The table lists density and mean nearest-neighbour distance for 12 crystals of space group Pbca, calculated with PBE in VASP 6.6.1. Unlike the other columns, the mean atomic mass follows from the formula alone.

| crystal | density (g/cm³) | mean atomic mass (u) | mean nearest-neighbour distance (Å) |
|---|---|---|---|
| WO3 | 6.72 | 58 | 1.8127 |
| TiO2 | 4.02 | 27 | 1.8880 |
| ZrO2 | 5.02 | 41 | 2.0679 |
| SnO2 | 6.32 | 50 | 2.0765 |
| In2O3 | 7.06 | 56 | 2.1561 |
| WSe3 | 5.22 | 105 | 2.3675 |
| ZnAs | 5.78 | 70 | 2.4803 |
| CdAs | 6.27 | 94 | 2.5795 |
| ZnSb | 6.16 | 94 | 2.6862 |
| ZnBi | 8.12 | 137 | 2.7493 |
| AuSn2 | 9.43 | 145 | 2.7918 |
| CdSb | 6.43 | 117 | 2.8548 |

A higher mean atomic mass mostly goes with a larger mean nearest-neighbour distance. An exception: WO3 has the higher mean atomic mass (58 u against 41 u for ZrO2) but a smaller mean nearest-neighbour distance (1.8127 Å against 2.0679 Å).

Values of mean nearest-neighbour distance run from 1.8127 Å (WO3) up to 2.8548 Å (CdSb). The mean nearest-neighbour distance grows steadily down the group (ZnAs 2.4803 Å, ZnSb 2.6862 Å, ZnBi 2.7493 Å).